Point defects in crystals that contain germanium, computed maximum atomic spin moment, maximum gap near the Fermi level and change in volume per atom

Calculated maximum atomic spin moment, maximum gap near the Fermi level and change in volume per atom for 8 point defects in crystals that contain germanium follow. Method: r2SCAN+rVV10, program: unnamed code.

| crystal | crystal structure | defect | max. spin moment of an atom (μB) | max. gap near the Fermi level (eV) | change in volume (%) |
|---|---|---|---|---|---|
| La2MgGeO6 | R-3 | Sb-doped, cell of 70 atoms | 0.2 | 3.935 | 2.137 |
| CaTiGeO5 | C2/c | Ga-doped, cell of 32 atoms | 0.3 | 2.958 | 1.158 |
| Ga4GeO8 | C2/m | P-doped, cell of 39 atoms | 0.4 | 1.194 | 2.088 |
| GeSe | Pnma | Fe-doped, cell of 32 atoms | 3.4 | 0.865 | 0.054 |
| CdGeP2 | I-42d | Ti-doped, cell of 32 atoms | 1.2 | 0.660 | -0.433 |
| GeTe | R3m | 6.25% Fe | 3.4 | 0.394 | -0.981 |
| GeNi2O4 | spinel | Cl-doped, cell of 56 atoms | 1.7 | 0.352 | 2.091 |
| SiGe | zinc blende | Nb-doped, cell of 54 atoms | 0.7 | 0.232 | 0.927 |

- Of all entries, Sb-doped La2MgGeO6 shows the largest change in volume per atom (2.137 %) and GeTe with 6.25% Fe the smallest (-0.981 %).
- As a rule, the maximum atomic spin moment is smaller in crystals whose change in volume per atom is larger.
- Compare Cl-doped GeNi2O4 and Ga-doped CaTiGeO5: change in volume per atom is 2.091 % and 1.158 %, maximum atomic spin moment is 1.7 μB and 0.3 μB. So Cl-doped GeNi2O4 has the larger change in volume per atom but the larger maximum atomic spin moment.
- With change in volume per atom of 2.088 % and 2.091 %, P-doped Ga4GeO8 and Cl-doped GeNi2O4 are near twins in that respect. In maximum atomic spin moment they differ: 0.4 μB and 1.7 μB.